### Films with (100) faces, with calculated electron affinity, ionisation energy and band gap

This table holds calculated electron affinity, ionisation energy and band gap for 7 films with (100) faces. The method was PBE, and the program GPAW 26.7.0. Before these calculations, the structures were relaxed with PBEsol, which is not the method used here.

| crystal | crystal structure | film | electron affinity (eV) | ionisation energy (eV) | band gap (eV) |
|---|---|---|---|---|---|
| Te8S(100) | C2 | 3.7 Å | 3.6 | 4.70 | 1.046 |
| Al2Ga3Sb5(100) | Imm2 | 4.3 Å | 3.5 | 4.73 | 1.230 |
| Cd4HgTe5(100) | Imm2 | 6.9 Å | 3.7 | 5.11 | 1.427 |
| HgTe(100) | zinc blende | 11.5 Å | 4.4 | 4.83 | 0.469 |
| Al4GaAs5(100) | Imm2 | 4.0 Å | 3.7 | 5.54 | 1.874 |
| HfTiO4(100) | C2 | 9.7 Å | 4.5 | 7.63 | 3.124 |
| SnSiO4(100) | Pmn2_1 | 7.4 Å | 5.8 | 6.20 | 0.407 |

Of all entries, HfTiO4(100) has the highest ionisation energy (7.63 eV) and Te8S(100) the lowest (4.70 eV). A larger electron affinity mostly goes together with a higher ionisation energy in this table.

Compared with Al4GaAs5(100), HgTe(100) has a larger electron affinity, 4.4 eV against 3.7 eV. Its ionisation energy, however, is lower: 4.83 eV against 5.54 eV. The 3 crystals that contain tellurium have a mean ionisation energy of 4.88 eV. The others have a mean of 6.03 eV.